# Surface energy, mean nearest-neighbour distance and band gap for a set of films with (110) faces that contain tellurium

This table collects calculated surface energy, mean nearest-neighbour distance and band gap for 12 films with (110) faces that contain tellurium. The calculations were carried out in VASP 6.6.1 with r2SCAN.

| crystal | crystal structure | film | surface energy (J/m²) | mean nearest-neighbour distance (Å) | band gap (eV) |
|---|---|---|---|---|---|
| GaSnTe2(110) | P4/mmm | 6.1 Å | 0.14 | 2.88 | 0.00 |
| HgTe(110) | zinc blende | 13.8 Å | 0.15 | 2.78 | 0.59 |
| TaTe4(110) | P4/mcc | 9.2 Å | 0.16 | 2.84 | 0.00 |
| Pb2TeSe(110) | P4mm | 12.7 Å | 0.17 | 2.92 | 1.10 |
| HgCdTe2(110) | Pmc2_1 | 8.0 Å | 0.17 | 2.77 | 1.33 |
| Cd3TeSe2(110) | Cmc2_1 | 4.3 Å | 0.26 | 2.62 | 2.56 |
| AgInTe2(110) | I-42d | 9.1 Å | 0.29 | 2.75 | 1.40 |
| ZnTe(110) | zinc blende | 13.1 Å | 0.32 | 2.61 | 2.16 |
| GaCuTe2(110) | I-42d | 6.4 Å | 0.36 | 2.55 | 0.56 |
| Cd2TeSe(110) | Pmn2_1 | 8.0 Å | 0.54 | 2.61 | 1.30 |
| MgTe(110) | rock salt | 16.7 Å | 0.54 | 2.86 | 0.90 |
| TiRuTe(110) | half-Heusler | 8.6 Å | 1.38 | 2.51 | 0.40 |

The mean nearest-neighbour distance ranges from 2.51 Å for TiRuTe(110) up to 2.92 Å for Pb2TeSe(110). The data suggest that the surface energy tends to decrease as the mean nearest-neighbour distance increases, even if not every crystal follows this.

One exception concerns MgTe(110) and Cd3TeSe2(110). The mean nearest-neighbour distance is larger for MgTe(110) (2.86 Å) than for Cd3TeSe2(110) (2.62 Å), while the surface energy of MgTe(110), at 0.54 J/m², is higher than that of Cd3TeSe2(110), at 0.26 J/m². Likewise, Pb2TeSe(110) has a larger mean nearest-neighbour distance than HgTe(110) (2.92 Å and 2.78 Å respectively), but the surface energy of Pb2TeSe(110) is higher, with 0.17 J/m² against 0.15 J/m².